# Calculated density and volume per atom of crystals of three elements

I have now computed density and volume per atom for 13 crystals of three elements with CHGNet 0.3.0, running the chgnet package, and the results are collected in the following table. I list the mean atomic mass for reference. It comes from the chemical formula, not from the calculations.

\begin{tabular}{lrrr}
\hline
crystal & mean atomic mass (u) & density (g/cm³) & volume per atom (Å³) \\
\hline
AlGa2P3 (Cm) & 43.2 & 3.44 & 20.8 \\
VZnO3 (Cmcm) & 32.9 & 3.72 & 14.7 \\
Na2MnO3 (C2/m) & 24.8 & 3.77 & 10.9 \\
LiNb2O5 (Pnma) & 34.1 & 4.04 & 14.0 \\
MgCr2O4 (spinel) & 27.5 & 4.18 & 10.9 \\
ZnCO3 (R-3c) & 25.1 & 4.23 & 9.8 \\
Co3NiSi8 (Cmmm) & 38.3 & 4.91 & 13.0 \\
Y2AlN3 (Immm) & 41.1 & 5.29 & 12.9 \\
LaScO3 (C2/m) & 46.4 & 5.39 & 14.3 \\
CeSO (half-Heusler) & 62.7 & 5.48 & 19.0 \\
ZnIn2O4 (spinel) & 51.3 & 6.46 & 13.2 \\
BiVO4 (P4/nbm) & 54.0 & 6.89 & 13.0 \\
La2In8Ir (P4/mmm) & 126.2 & 8.11 & 25.8 \\
\hline
\end{tabular}

The volume per atom ranges from 9.8 Å³ for ZnCO3 to 25.8 Å³ for La2In8Ir. Broadly, a crystal with a higher mean atomic mass also has a larger volume per atom in these results. The trend does not hold for BiVO4 and VZnO3. Although the mean atomic mass of BiVO4 is higher (54.0 u compared with 32.9 u), its volume per atom of 13.0 Å³ is smaller than the 14.7 Å³ of VZnO3. The 9 crystals that contain oxygen have a mean volume per atom of 13.3 Å³, while the others average 18.1 Å³.